Calculations with PBE, carried out in the unnamed code, provide the density of states near the Fermi level, distance to the site's neighbours and change in volume per atom of the 14 indium-doped crystals listed below.

```
crystal     crystal structure                                                               defect  DOS within 0.4 eV of the Fermi level (states/eV per atom)  mean distance to neighbours (Å)  change in volume (%)
CaIrSi3                  I4mm                                           In-doped, cell of 25 atoms                                                        0.3                             2.78                  2.84
NiPdSi2                P2_1/m                                           In-doped, cell of 32 atoms                                                        0.4                             2.75                  2.72
Si2GeC                   Pmm2                                           In-doped, cell of 32 atoms                                                        0.2                             2.29                  2.03
Y2ZnPt                 P4/mmm                                           In-doped, cell of 32 atoms                                                        0.6                             3.33                  1.20
Ti3VSi2Ge2               Pmmm                                           In-doped, cell of 32 atoms                                                        0.7                             2.84                  1.20
Ti3TaSi3Ge               Pmm2                                           In-doped, cell of 32 atoms                                                        0.6                             2.88                  1.19
CdGeAs2                  Amm2                                           In-doped, cell of 32 atoms                                                        0.3                             2.67                  0.89
Zn2Al5                   C2/m  In-doped, +1.5% biaxial strain in the (001) plane, cell of 35 atoms                                                        0.4                             2.96                  0.84
Li2Ga4PtRh               R-3m   In-doped, +2% biaxial strain in the (0001) plane, cell of 32 atoms                                                        0.3                             2.91                  0.74
Cu3HgC                   R-3m                                           In-doped, cell of 35 atoms                                                        0.3                             2.85                  0.39
Ti2CdPb                  Pmmm                                           In-doped, cell of 32 atoms                                                        0.9                             3.03                  0.32
Si9Sn5                    R3m                                           In-doped, cell of 42 atoms                                                        0.1                             2.63                 -0.11
AuPtSn2                 P-3m1                                           In-doped, cell of 36 atoms                                                        0.4                             2.86                 -0.16
Si5Sn2Pb                   Cm                                           In-doped, cell of 32 atoms                                                        0.2                             2.64                 -0.68
```

A tendency is apparent: where the distance to the site's neighbours is larger, the density of states near the Fermi level is usually higher as well. This does not hold for In-doped Zn2Al5 and In-doped Ti3VSi2Ge2. The distance to the site's neighbours is 2.96 Å for In-doped Zn2Al5 and 2.84 Å for In-doped Ti3VSi2Ge2, whereas the density of states near the Fermi level is 0.4 states/eV per atom for In-doped Zn2Al5 and 0.7 states/eV per atom for In-doped Ti3VSi2Ge2, so that the density of states near the Fermi level of In-doped Zn2Al5 is lower.

Another case of this kind is found in In-doped Li2Ga4PtRh and In-doped NiPdSi2. The distance to the site's neighbours of In-doped Li2Ga4PtRh, 2.91 Å, is larger than that of In-doped NiPdSi2, 2.75 Å. Nevertheless, the density of states near the Fermi level of In-doped Li2Ga4PtRh (0.3 states/eV per atom) is lower than that of In-doped NiPdSi2 (0.4 states/eV per atom). In-doped Ti3VSi2Ge2 and In-doped Cu3HgC have almost equal distances to the site's neighbours, 2.84 Å and 2.85 Å. Their densities of states near the Fermi level, however, are clearly different: 0.7 states/eV per atom and 0.3 states/eV per atom. Of the crystals in the table, In-doped Y2ZnPt has the largest distance to the site's neighbours, at 3.33 Å, and In-doped Si2GeC has the smallest, at 2.29 Å. Separating the 3 crystals that contain platinum from the rest gives mean distances to the site's neighbours of 3.03 Å and 2.76 Å, respectively.